The table below lists the minimum direct gap and effective electron mass of 11 crystals that contain aluminium, calculated with GLLB-SC in GPAW 26.7.0. The structures used here come from an earlier relaxation with r2SCAN. The column for the mean atomic mass is taken from the formula rather than from the calculations.

```
crystal	mean atomic mass (u)	minimum direct gap (eV)	electron mass (mₑ)
TaAlSiGeO8 (I-4m2)	36.39	6.63	1.24
Al3B5N8 (Cm)	15.44	5.58	0.43
AlP (wurtzite)	28.98	3.93	0.33
Ga3AlN4 (P3m1)	36.52	3.78	0.22
AlAs (zinc blende)	50.95	3.32	0.32
Al2GaInSe6 (Cm)	71.23	2.51	0.31
AlGaIn2P4 (P-4m2)	56.28	2.32	0.16
AlGa2In3P6 (Pm)	58.06	2.08	0.14
AlGaIn2N4 (Pm)	47.80	1.57	0.15
Ga3AlAs4 (P3m1)	66.98	1.20	0.07
AlGa3Sb4 (P3m1)	90.40	0.35	0.04
```

A larger effective electron mass tends to come with a larger minimum direct gap in this table. AlAs does not fit this tendency. Its effective electron mass is larger than that of Ga3AlN4 (0.32 mₑ against 0.22 mₑ), yet its minimum direct gap is smaller (3.32 eV against 3.78 eV).

TaAlSiGeO8 has the largest effective electron mass in the table, at 1.24 mₑ, and AlGa3Sb4 the smallest, at 0.04 mₑ. Splitting the table helps here: 7 crystals contain gallium, with a mean effective electron mass of 0.16 mₑ, against 0.58 mₑ for the others.